# Band gaps across a set of crystals of space group Cm

For this exercise we calculated the band gaps of 13 crystals of space group Cm with PBE0@PBE, using GPAW, and collected the results in the table. We did not relax the structures again, since they had already been relaxed with PBEsol. The column with the mean atomic mass comes straight from the formula, not from the calculations.

```
crystal         mean atomic mass (u)  band gap (eV)
B4C                             11.1          4.450
GeB12C2                         15.1          3.945
MgAl4GeN6                       24.1          5.292
Mg2SiGeO6                       24.5          6.021
AlGa3O6                         33.2          5.222
Ga3InO6                         42.0          4.313
AlGa2AsP2                       50.5          2.765
Al2InAs2P                       58.3          2.581
Zn2SeS                          60.4          3.540
Ba2ZrHf3Sn2O12                  66.5          4.948
AlGaInAs3                       72.7          1.929
AlGa2InSe6                      75.5          1.570
Zn3CdTe4                       102.4          2.566
```

No crystal in the table exceeds Mg2SiGeO6 in band gap (6.021 eV), and none falls below AlGa2InSe6 (1.570 eV). Compare the mean atomic mass with the band gap: where the first is higher, the second is usually smaller. Mg2SiGeO6 and B4C go against this. The mean atomic mass is higher for Mg2SiGeO6 (24.5 u) than for B4C (11.1 u), whereas the band gap of Mg2SiGeO6, 6.021 eV, is larger than that of B4C, 4.450 eV. These results do not establish that each crystal can be made. Some of the structures here exist only on paper.